The maximum atomic spin moments given here for 6 crystals of two elements are calculated values, obtained with LDA (VWN) in FLEUR MaX-R8.1. The crystal structures had previously been relaxed with rVV10. The mean atomic mass follows from the composition and is therefore not a calculated result.

```
crystal  structure  mean atomic mass (u)  max. spin moment of an atom (μB)
CrBr2         C2/m                 70.60                               3.5
CoCl2         R-3m                 43.28                               2.5
CoCl2    CdI2 type                 43.28                               2.5
CoBr2    CdI2 type                 72.91                               2.4
CoI2     CdI2 type                104.24                               2.2
NiO         P4/nmm                 37.35                               0.8
```

Within this set, the mean atomic mass gives no clear indication of the maximum atomic spin moment. Among the crystals listed, CrBr2 has the largest maximum atomic spin moment, at 3.5 μB, and NiO the smallest, at 0.8 μB. A steady fall of the maximum atomic spin moment is found along the series CoCl2 (CdI2 type) 2.5 μB, CoBr2 2.4 μB, CoI2 2.2 μB, where only one element changes down a group.